Calculated minimum direct gap and formation energy of crystals of space group Cmc2_1 that contain oxygen

Calculated values of minimum direct gap and formation energy for 8 crystals of space group Cmc2_1 that contain oxygen are collected in the table. The calculations used PBEsol in VASP 6.6.1.

```
crystal   minimum direct gap (eV)  formation energy (eV/atom)
Ti2N2O                      2.164                      -1.904
Y3ScO6                      3.768                      -3.636
LuTaO4                      3.775                      -3.220
Cs2LiVO4                    4.034                      -2.328
In4CO4                      1.101                      -0.928
Sc2ZrO5                     4.469                      -3.607
MgZnCdO3                    0.930                      -1.732
La2Si2O7                    4.151                      -3.174
```

A tendency is clear: where the formation energy is higher, the minimum direct gap is mostly smaller. Against the trend, the minimum direct gap of La2Si2O7 (4.151 eV) is larger than that of Y3ScO6 (3.768 eV), even though the formation energy of La2Si2O7 is higher, -3.174 eV/atom against -3.636 eV/atom. Of the crystals in the table, In4CO4 has the highest formation energy, -0.928 eV/atom, and Y3ScO6 the lowest formation energy, -3.636 eV/atom.